The table below lists the distance to the site's neighbours, change in volume per atom and density of states near the Fermi level of 9 point defects in crystals that contain germanium, calculated with rVV10 in the unnamed plane-wave code.

| crystal | crystal structure | defect | mean distance to neighbours (Å) | change in volume (%) | DOS within 0.4 eV of the Fermi level (states/eV per atom) |
|---|---|---|---|---|---|
| GeSn6C5 | P3m1 | 16.7% Ga | 2.11 | −3.7 | 0.11 |
| Ge2Sb2Te5 | P-3m1 | Cr-doped, cell of 36 atoms | 2.86 | −1.5 | 0.25 |
| Ge3Sb2Se6 | R3m | 16.7% Si | 2.84 | −1.4 | 0.15 |
| GeSnTe2 | Pmn2_1 | 12.5% Bi | 3.06 | −0.8 | 0.14 |
| Sc2GeTe2Se2 | R3m | Cl-doped, cell of 28 atoms | 2.68 | −0.7 | 0.31 |
| GaGe2SbTe5 | P3m1 | In-doped, cell of 36 atoms | 3.10 | −0.3 | 0.40 |
| ScGeSbTe4 | R3m | Sn-doped, cell of 28 atoms | 3.19 | 0.0 | 0.13 |
| AuGe2SbTe5 | P3m1 | Al-doped, cell of 36 atoms | 2.90 | 0.1 | 0.50 |
| Ga2GeSb2Te7 | P3m1 | Sn-doped, cell of 48 atoms | 3.09 | 0.9 | 0.45 |

The density of states near the Fermi level ranged from 0.11 states/eV per atom for GeSn6C5 with 16.7% Ga to 0.50 states/eV per atom for Al-doped AuGe2SbTe5. As a rule, where the change in volume per atom was larger, the density of states near the Fermi level was higher too. The trend did not hold for Sn-doped ScGeSbTe4 compared with Cr-doped Ge2Sb2Te5. Although Sn-doped ScGeSbTe4 had the larger change in volume per atom (0.0 % versus −1.5 %), its density of states near the Fermi level (0.13 states/eV per atom) was lower than that of Cr-doped Ge2Sb2Te5 (0.25 states/eV per atom).